Calculated longitudinal speed of sound and transverse speed of sound of crystals of space group Cmmm

Given: the longitudinal speed of sound and transverse speed of sound of 8 crystals of space group Cmmm, as calculated with PET-OMat-S in UPET.

```
crystal    longitudinal speed of sound (km/s)  transverse speed of sound (km/s)
Al3Sn                                     4.6                              2.34
AgMo                                      4.6                              2.09
CoCu3                                     5.1                              2.58
Cu3Ru                                     5.2                              2.65
MnFe14Co                                  5.6                              3.20
WMoSi2Ge2                                 6.3                              3.88
YSc3InN5                                  7.9                              4.72
YSc2AlN4                                  8.6                              5.04
```

Crystals with a higher transverse speed of sound mostly have a higher longitudinal speed of sound.